For 8 crystals of space group R-3m that contain phosphorus, the mean nearest-neighbour distance, band gap and density given below were calculated at the r2SCAN level using VASP.

| crystal | mean nearest-neighbour distance (Å) | band gap (eV) | density (g/cm³) |
|---|---|---|---|
| InP | 2.391 | 0.83 | 4.7 |
| Zn6AsP3 | 2.449 | 0.00 | 5.0 |
| GaP | 2.288 | 1.02 | 4.1 |
| InP3 | 2.312 | 0.00 | 4.2 |
| Li4HgP2 | 2.481 | 0.81 | 3.6 |
| Li4ZnP2 | 2.394 | 1.11 | 2.0 |
| Li4CdP2 | 2.484 | 0.88 | 2.5 |
| Ca3P2O8 | 1.714 | 6.30 | 3.5 |

A larger band gap is, for the most part, accompanied by a lower density. The tendency does not hold for InP compared with InP3. Although the band gap of InP is larger, 0.83 eV as opposed to 0.00 eV, its density of 4.7 g/cm³ is higher than the 4.2 g/cm³ of InP3. The band gap decreases monotonically along the series Li4ZnP2 1.11 eV, Li4CdP2 0.88 eV, Li4HgP2 0.81 eV, in which only one element changes down its group.